Results for point defects in crystals that contain copper: defect formation energy, maximum shift of a host atom and outward shift of the neighbours

The table below lists the defect formation energy, maximum shift of a host atom and outward shift of the neighbours of 8 point defects in crystals that contain copper, calculated with MACE-MPA-0 in MACE.

```
crystal	crystal structure	defect	defect formation energy (eV)	max. shift of a host atom (Å)	mean outward shift of neighbours (Å)
Al4CoCu	P4/mmm	Co-on-Al antisite, cell of 24 atoms	0.14	0.563	-0.197
Ta2Cu3Ag	P3m1	Cu-on-Ag antisite, cell of 24 atoms	-0.12	0.093	-0.033
AlCu	R-3m	Cu-on-Al antisite, cell of 32 atoms	0.12	0.065	-0.023
ZrCuSiAs	P4/nmm	Si vacancy, cell of 31 atoms	2.22	0.038	0.025
InCuAu2	P4/mmm	In-on-Au antisite, +1% biaxial strain in the (001) plane, cell of 32 atoms	0.43	0.192	0.035
Nb2AlCu	Pmmm	Nb-on-Cu antisite, cell of 32 atoms	0.40	0.061	0.037
CuBi	NiAs type	Bi vacancy, cell of 31 atoms	1.16	0.111	0.051
Ba2CuHgO4	P4/mmm	Hg vacancy, cell of 31 atoms	1.28	0.680	0.680
```

The highest defect formation energy in the table belongs to the Si vacancy in ZrCuSiAs and the lowest defect formation energy to the Cu-on-Ag antisite in Ta2Cu3Ag. Crystals with a larger outward shift of the neighbours tend to have a higher defect formation energy as well.

The Nb-on-Cu antisite in Nb2AlCu and the Si vacancy in ZrCuSiAs go against this tendency. The outward shift of the neighbours is 0.037 Å for the Nb-on-Cu antisite in Nb2AlCu and 0.025 Å for the Si vacancy in ZrCuSiAs, so it is larger for the Nb-on-Cu antisite in Nb2AlCu, but the defect formation energy of the Nb-on-Cu antisite in Nb2AlCu is lower: 0.40 eV compared with 2.22 eV. Among the crystals in the table, 3 contain aluminium. Their mean defect formation energy is 0.22 eV, compared with 0.99 eV for all others. The defects are neutral, and their energies are given for atoms exchanged with the pure elements.